# Computed band gap and effective electron mass of selected crystals with the cubic perovskite structure that contain oxygen

Using FLEUR at the LDA level, we calculated the band gap and effective electron mass of 7 crystals with the cubic perovskite structure that contain oxygen. The values are listed below. The crystal structures had been relaxed with r2SCAN before these calculations were carried out. The mean atomic mass needs no calculation, since it follows from the formula alone.

\begin{tabular}{lrrr}
\hline
crystal & mean atomic mass (u) & band gap (eV) & electron mass (mₑ) \\
\hline
ScAlO3 & 24 & 1.416 & 0.59 \\
BaTiO3 & 47 & 1.730 & 0.57 \\
SrTiO3 & 37 & 1.772 & 0.54 \\
CaTiO3 & 27 & 1.803 & 0.52 \\
PbZrO3 & 69 & 2.264 & 0.27 \\
CaZrO3 & 36 & 3.218 & 0.50 \\
CaHfO3 & 53 & 3.578 & 0.48 \\
\hline
\end{tabular}

As the band gap becomes larger, the effective electron mass mostly becomes smaller, with some exceptions. Compare CaZrO3 with PbZrO3: CaZrO3 has the larger band gap (3.218 eV against 2.264 eV) but the larger effective electron mass (0.50 mₑ against 0.27 mₑ). CaHfO3 has the largest band gap in the table, at 3.578 eV, whereas the smallest band gap belongs to ScAlO3, at 1.416 eV.